Calculated minimum direct gaps of crystals of space group C2 that contain selenium

Listed below are 13 crystals of space group C2 that contain selenium together with their minimum direct gaps, as calculated with HSE06@PBE using GPAW. The geometries had been optimized with PBEsol prior to the calculations reported here. The mean atomic mass follows from the chemical formula, so it does not depend on the calculations.

| crystal | minimum direct gap (eV) | mean atomic mass (u) |
|---|---|---|
| ZnAl2Te2Se2 | 2.2 | 76.07 |
| MgGa2Se2S2 | 3.2 | 55.12 |
| Ga3In5Se8 | 1.2 | 88.44 |
| Al2CdTe2Se2 | 2.3 | 82.79 |
| ZnIn4CdSe8 | 1.6 | 90.63 |
| CdHgSnSe2S2 | 1.6 | 93.40 |
| Sn2Se3S | 2.0 | 84.40 |
| SiSnSe4 | 1.8 | 77.11 |
| TeSe | 0.5 | 103.29 |
| ZnHgSnSe2S2 | 1.8 | 86.68 |
| Al3InCd2Se8 | 2.6 | 75.17 |
| Al2Ag2SeS3 | 2.9 | 55.61 |
| Zr2Se3S | 2.7 | 75.24 |

With 3.2 eV, the minimum direct gap of MgGa2Se2S2 is the largest in the table. That of TeSe, 0.5 eV, is the smallest. The table shows a tendency for the minimum direct gap to be smaller in crystals whose mean atomic mass is higher. CdHgSnSe2S2 and Ga3In5Se8 run against this tendency. CdHgSnSe2S2 has the higher mean atomic mass of the two (93.40 u and 88.44 u), while its minimum direct gap is larger (1.6 eV and 1.2 eV).

Whether each of these crystals can actually be made is not established by such calculations. Some are known only on paper.